We calculated the distance to the site's neighbours and change in volume per atom of 11 point defects in crystals that contain arsenic. The method was MACE-MPA-0, and the program was MACE.

```
crystal	crystal structure	defect	mean distance to neighbours (Å)	change in volume (%)
CdAs2	I4_122	Bi-doped, cell of 24 atoms	2.888	1.8
AlGa2In3As3P3	Cm	Pb-doped, cell of 48 atoms	2.803	1.7
TaAs2	C2/m	4.17% Ge	2.697	-0.1
GaAs	zinc blende	Hg-doped, cell of 32 atoms	2.623	1.7
Ag3AsS4	Pmn2_1	Se-doped, cell of 32 atoms	2.600	0.9
AlInAsP	R3m	Ge-doped, +3% biaxial strain in the (0001) plane, cell of 28 atoms	2.593	0.7
In3SbAs2	Pm	Si-doped, cell of 24 atoms	2.526	-2.0
Ga7Sb3As4	R3	S-doped, cell of 28 atoms	2.516	-0.3
ZrNi4As2	P4_2/mnm	6.25% Al	2.515	1.2
RuAs2	Pnnm	Mn-doped, cell of 24 atoms	2.452	-0.6
GaB5As6	Cm	Si-doped, cell of 36 atoms	2.095	-0.5
```

The change in volume per atom of Bi-doped CdAs2 is the largest in this set, at 1.8 %. At the other end, Si-doped In3SbAs2 has a change in volume per atom of -2.0 %. In this table, change in volume per atom and distance to the site's neighbours mostly rise together. A few crystals may depart from this. Compare ZrNi4As2 with 6.25% Al with TaAs2 with 4.17% Ge. The change in volume per atom is 1.2 % for ZrNi4As2 with 6.25% Al and -0.1 % for TaAs2 with 4.17% Ge. The distance to the site's neighbours, however, is 2.515 Å for ZrNi4As2 with 6.25% Al and 2.697 Å for TaAs2 with 4.17% Ge, so that of ZrNi4As2 with 6.25% Al is smaller.